# Films that contain gallium, with calculated minimum direct gap, surface energy, electron affinity and ionisation energy

For 8 films that contain gallium, the minimum direct gap, surface energy, electron affinity and ionisation energy were calculated with PBEsol, using Quantum ESPRESSO. The results are given in the following table.

| crystal | crystal structure | film | minimum direct gap (eV) | surface energy (J/m²) | electron affinity (eV) | ionisation energy (eV) |
|---|---|---|---|---|---|---|
| Al2GaN3(11-20) | P3m1 | 9.4 Å | 2.2 | 2.3 | 3.50 | 5.7 |
| Al2GaAs2P(100) | Imm2 | 4.0 Å | 1.9 | 0.7 | 3.74 | 5.6 |
| GaCuSeS(010) | Cc | 7.7 Å | 1.3 | 0.5 | 3.98 | 5.3 |
| AlGa4As4P(100) | I-4m2 | 8.0 Å | 1.3 | 0.7 | 4.15 | 5.1 |
| AlGa2P3(100) | Imm2 | 7.7 Å | 1.4 | 0.9 | 4.32 | 5.5 |
| Al4GaP5(11-20) | R3m | 7.7 Å | 1.5 | 1.0 | 4.45 | 5.7 |
| AlGaInAs3(010) | Cm | 6.2 Å | 0.8 | 0.7 | 4.81 | 5.1 |
| GaAuO3(010) | Cc | 6.3 Å | 1.6 | 0.6 | 5.00 | 6.5 |

A higher ionisation energy mostly goes together with a larger minimum direct gap in this table. Against the tendency, Al4GaP5(11-20) shows a higher ionisation energy than Al2GaAs2P(100) (5.7 eV against 5.6 eV) together with a smaller minimum direct gap (1.5 eV against 1.9 eV). Of all entries, Al2GaN3(11-20) has the largest minimum direct gap (2.2 eV) and AlGaInAs3(010) the smallest (0.8 eV).